The 7 crystals of space group P4/mmm that contain palladium in the table below are compared by their density and volume per atom. Every entry is a calculated value, obtained with MEAM as implemented in LAMMPS.

| crystal | density (g/cm³) | volume per atom (Å³) |
|---|---|---|
| Ti3Pd5 | 9.2 | 15.231 |
| FePd | 9.9 | 13.650 |
| NiPd | 10.4 | 13.122 |
| CoPd | 10.6 | 12.919 |
| Ni3Pd | 9.7 | 12.044 |
| Cu3Pd | 10.2 | 12.035 |
| Co5Pd | 9.5 | 11.727 |

The density does not appear to follow the volume per atom in any recognisable way here. Density follows from two quantities: the mean atomic mass and the volume per atom. Dividing the first, in u, by the second, in Å³, and multiplying by 1.6605 yields the density in g/cm³. The volume per atom ranges from 11.727 Å³ for Co5Pd to 15.231 Å³ for Ti3Pd5.